This table lists the maximum shift of a host atom and defect formation energy of 12 magnesium vacancies in crystals that contain tin. All values were calculated with PBEsol in VASP.

```
crystal     crystal structure                                                 defect  max. shift of a host atom (Å)  defect formation energy (eV)
MgSnO3                    R-3                           Mg vacancy, cell of 39 atoms                           0.20                           9.5
Mg2SnO4                spinel                           Mg vacancy, cell of 27 atoms                           0.20                           9.4
MgCdSn2O6                  R3                           Mg vacancy, cell of 39 atoms                           0.15                           9.3
Mg2GeSnO6                  R3             Mg vacancy (site 1 of 2), cell of 39 atoms                           0.27                           9.0
Mg4Si3SnN8                P-4             Mg vacancy (site 3 of 3), cell of 31 atoms                           0.12                           6.0
Mg2SiSnN4                 I-4             Mg vacancy (site 2 of 2), cell of 31 atoms                           0.20                           5.7
Mg2SnPb3S6               P3m1             Mg vacancy (site 1 of 2), cell of 35 atoms                           0.33                           3.0
MgAuSn           half-Heusler                           Mg vacancy, cell of 23 atoms                           0.06                           2.0
MgSnSb2                   R3m                           Mg vacancy, cell of 27 atoms                           0.67                           1.6
Mg2Sn            antifluorite                           Mg vacancy, cell of 23 atoms                           0.06                           1.3
MgRuSn4                I4/mcm                           Mg vacancy, cell of 23 atoms                           0.12                           0.8
Mg6SnAs                  Amm2  Mg vacancy (next to 2 As and 10 Mg), cell of 31 atoms                           1.29                           0.2
```

There is no clear link between the maximum shift of a host atom and the defect formation energy here.

The defect energies are for neutral defects, with atoms exchanged with the pure elements.